## Crystals of three elements: volume per atom and formation energy

The entries in the table are the volume per atom and formation energy of 9 crystals of three elements, computed with PBEsol in Quantum ESPRESSO. Unlike the other columns, the mean atomic mass needs no calculation. It is fixed by the formula alone.

| crystal | volume per atom (Å³) | mean atomic mass (u) | formation energy (eV/atom) |
|---|---|---|---|
| Ba3SrTe4 (Pm-3m) | 40.6 | 126.25 | -1.7517 |
| Ag3AuSn4 (P2/m) | 22.3 | 124.43 | -0.0670 |
| NbRu2Mo (P4mm) | 15.2 | 97.75 | 0.0736 |
| InMo3Se3 (P6_3/m) | 21.2 | 91.37 | -0.4387 |
| NiPtSi2 (Pmn2_1) | 13.4 | 77.49 | -0.6391 |
| NiCuRu (I4mm) | 11.8 | 74.44 | 0.1806 |
| Nb3B2C (Amm2) | 11.9 | 52.06 | -0.3718 |
| VMo2N3 (P-3m1) | 9.3 | 47.48 | -0.8675 |
| Al4CoCu (P4/mmm) | 15.1 | 38.40 | -0.2150 |

The volume per atom ranges from 9.3 Å³ for VMo2N3 to 40.6 Å³ for Ba3SrTe4. The mean atomic mass and the volume per atom go roughly hand in hand: a higher mean atomic mass usually comes with a larger volume per atom. NiCuRu and Al4CoCu show that the rule can fail. The mean atomic mass is higher for NiCuRu (74.44 u) than for Al4CoCu (38.40 u), whereas the volume per atom is smaller for NiCuRu (11.8 Å³) than for Al4CoCu (15.1 Å³). Although the mean atomic mass is almost equal for Ba3SrTe4 (126.25 u) and Ag3AuSn4 (124.43 u), the volume per atom differs markedly, 40.6 Å³ against 22.3 Å³.